We report the distance to the site's neighbours and change in volume per atom of 7 point defects in crystals that contain oxygen. The values were obtained from PET-OMat-S+D3(BJ) calculations in UPET.

| crystal | crystal structure | defect | mean distance to neighbours (Å) | change in volume (%) |
|---|---|---|---|---|
| Al2O3 | R-3c | Cu-doped, cell of 40 atoms | 1.9996 | 1.0 |
| CaH2CClO3 | C2/m | Se-doped, cell of 32 atoms | 2.1369 | 0.7 |
| Li2GeO3 | Cmc2_1 | Cl-doped, cell of 36 atoms | 2.2939 | 3.4 |
| Zr2HfTiO8 | I-42m | H-doped, cell of 24 atoms | 1.9054 | -0.9 |
| HfTi3O8 | P2/m | 12.5% Cl | 2.4857 | 8.7 |
| LiNbO3 | R-3 | Ge-doped, cell of 40 atoms | 1.9454 | -0.4 |
| ZnCoO3 | R-3 | Mg-doped, cell of 40 atoms | 2.0130 | -0.2 |

Crystals with a larger distance to the site's neighbours tend to have a larger change in volume per atom as well. The tendency does not hold for Se-doped CaH2CClO3 and Cu-doped Al2O3. Although Se-doped CaH2CClO3 has a larger distance to the site's neighbours, 2.1369 Å compared with 1.9996 Å, its change in volume per atom of 0.7 % is smaller than the 1.0 % of Cu-doped Al2O3. HfTi3O8 with 12.5% Cl shows the largest distance to the site's neighbours, 2.4857 Å. At the other end, H-doped Zr2HfTiO8 has the smallest distance to the site's neighbours, 1.9054 Å.